# Calculated values: Fermi velocity and density of crystals that contain mercury

For 8 crystals that contain mercury, the table gives the Fermi velocity and density as calculated with PBE in Quantum ESPRESSO. The mean atomic mass is not computed but derived from the chemical formula. Volumes from PBE are typically slightly larger than measured ones, which makes the densities slightly too low.

<table>
<tr><th>crystal</th><th>structure</th><th>mean Fermi velocity (×10⁵ m/s)</th><th>density (g/cm³)</th><th>mean atomic mass (u)</th></tr>
<tr><td>HgSbSe2</td><td>P3m1</td><td>2.6</td><td>5.7</td><td>120</td></tr>
<tr><td>HgSbS2</td><td>R-3m</td><td>6.1</td><td>6.7</td><td>97</td></tr>
<tr><td>HgGeBiAs</td><td>R3m</td><td>3.4</td><td>7.3</td><td>139</td></tr>
<tr><td>HgSbSe2</td><td>R-3m</td><td>6.7</td><td>7.5</td><td>120</td></tr>
<tr><td>Li2HgBi</td><td>F-43m</td><td>5.1</td><td>7.6</td><td>106</td></tr>
<tr><td>Hg2BiBr</td><td>P3m1</td><td>6.1</td><td>8.3</td><td>173</td></tr>
<tr><td>LiHg</td><td>WC type</td><td>9.2</td><td>8.4</td><td>104</td></tr>
<tr><td>HgPb</td><td>R-3m</td><td>9.8</td><td>11.7</td><td>204</td></tr>
</table>

- In the table, the highest density belongs to HgPb (11.7 g/cm³) and the lowest density to HgSbSe2 (P3m1) (5.7 g/cm³).
- A higher density mostly goes with a higher Fermi velocity.
- Against this tendency, Li2HgBi has a higher density than HgSbS2 (7.6 g/cm³ and 6.7 g/cm³) and still a lower Fermi velocity (5.1 ×10⁵ m/s and 6.1 ×10⁵ m/s).
- A pair with similar density but clearly different Fermi velocity is Hg2BiBr (8.3 g/cm³, 6.1 ×10⁵ m/s) and LiHg (8.4 g/cm³, 9.2 ×10⁵ m/s).